Survey of volume per atom, Poisson's ratio, shear modulus and Debye temperature across crystals of space group Cm

We consider 6 crystals of space group Cm. Their volume per atom, Poisson's ratio, shear modulus and Debye temperature were computed in tblite at the GFN1-xTB level and are listed below.

<table>
<tr><th>crystal</th><th>volume per atom (Å³)</th><th>Poisson's ratio</th><th>shear modulus (GPa)</th><th>elastic Debye temperature (K)</th></tr>
<tr><td>AlGa2In3P6</td><td>23.9</td><td>0.303</td><td>31.79</td><td>324.32</td></tr>
<tr><td>Al7Ga2As6P3</td><td>21.8</td><td>0.303</td><td>30.68</td><td>343.69</td></tr>
<tr><td>Al6As5P</td><td>21.6</td><td>0.312</td><td>29.27</td><td>339.34</td></tr>
<tr><td>Al3Ga4As7</td><td>23.0</td><td>0.294</td><td>29.05</td><td>294.86</td></tr>
<tr><td>Al3Ga2InAs5P</td><td>22.8</td><td>0.319</td><td>26.33</td><td>284.52</td></tr>
<tr><td>GaIn3AsN3</td><td>18.0</td><td>0.398</td><td>14.36</td><td>196.90</td></tr>
</table>

Of all entries, GaIn3AsN3 has the highest Poisson's ratio (0.398). At the other end stands Al3Ga4As7, with 0.294. On the whole, the volume per atom is smaller where the Poisson's ratio is higher. This is a tendency, not a law. Compare AlGa2In3P6 and Al3Ga4As7. The Poisson's ratio of AlGa2In3P6 is higher, at 0.303 against 0.294. Yet its volume per atom is larger: 23.9 Å³ against 23.0 Å³.